**Calculated substitution energy and density of states near the Fermi level of point defects in crystals that contain tantalum**

Below are substitution energy and density of states near the Fermi level for 8 point defects in crystals that contain tantalum, as obtained from calculations with PBE in VASP.

<table>
<tr><th>crystal</th><th>crystal structure</th><th>defect</th><th>substitution energy (eV)</th><th>DOS within 0.4 eV of the Fermi level (states/eV per atom)</th></tr>
<tr><td>Ta</td><td>bcc</td><td>Fe-doped, cell of 32 atoms</td><td>0.01</td><td>1.2</td></tr>
<tr><td>Ti2TaVSi4</td><td>Pmm2</td><td>Zr-doped, cell of 32 atoms</td><td>−0.30</td><td>0.6</td></tr>
<tr><td>TaNbCN</td><td>Pmm2</td><td>W-doped, cell of 32 atoms</td><td>0.67</td><td>0.5</td></tr>
<tr><td>TaVC2</td><td>R-3m</td><td>Nb-doped, cell of 28 atoms</td><td>0.08</td><td>0.4</td></tr>
<tr><td>TaWMoN3</td><td>R3</td><td>Pb-doped, +0.75% biaxial strain in the (0001) plane, cell of 24 atoms</td><td>3.55</td><td>0.4</td></tr>
<tr><td>TaMoN2</td><td>P-3m1</td><td>Sn-doped, cell of 32 atoms</td><td>4.30</td><td>0.4</td></tr>
<tr><td>Ta4NbC5</td><td>C2/m</td><td>B-doped, cell of 30 atoms</td><td>0.03</td><td>0.3</td></tr>
<tr><td>TaNbN2</td><td>Pmma</td><td>Pb-doped, cell of 32 atoms</td><td>6.35</td><td>0.2</td></tr>
</table>

Crystals with a higher substitution energy tend to have a lower density of states near the Fermi level. Compared with B-doped Ta4NbC5, W-doped TaNbCN has a higher substitution energy (0.67 eV against 0.03 eV) but a higher density of states near the Fermi level (0.5 states/eV per atom against 0.3 states/eV per atom), contrary to the tendency. The density of states near the Fermi level ranges from 0.2 states/eV per atom for Pb-doped TaNbN2 to 1.2 states/eV per atom for Fe-doped Ta. Of the crystals listed, 3 contain niobium. Their mean density of states near the Fermi level is 0.3 states/eV per atom, against 0.6 states/eV per atom for the others. Conditions: neutral defects, energies relative to the pure elements as the source and sink of atoms.